## Table of minimum optical phonon frequency and density of states near the Fermi level for crystals that contain indium

This table gives minimum optical phonon frequency and density of states near the Fermi level for 10 crystals that contain indium. Calculations done in VASP 6.6.1 at the r2SCAN level.

| crystal | min. optical phonon at Γ (cm⁻¹) | DOS within 0.2 eV of the Fermi level (states/eV per atom) |
|---|---|---|
| Cr2In (I4/mmm) | 163.5 | 0.8 |
| In2Cu (antifluorite) | 122.5 | 0.3 |
| In2Ag (antifluorite) | 103.5 | 0.3 |
| In2Co (P4/mmm) | 80.0 | 0.6 |
| InHg (R-3m) | 62.1 | 0.4 |
| In4CuAg (I422) | 57.7 | 0.4 |
| AlInAu6 (P4/mmm) | 35.5 | 0.3 |
| AlInBiAs (P3m1) | 32.0 | 0.1 |
| AlInBi2 (R3m) | 28.9 | 0.0 |
| InAgSe2 (P3m1) | 26.6 | 0.2 |

Trend: higher minimum optical phonon frequency, higher density of states near the Fermi level. It holds for most rows, not all. In2Cu is an exception with respect to InHg. Its minimum optical phonon frequency is higher (122.5 cm⁻¹ against 62.1 cm⁻¹), but its density of states near the Fermi level is lower (0.3 states/eV per atom against 0.4 states/eV per atom).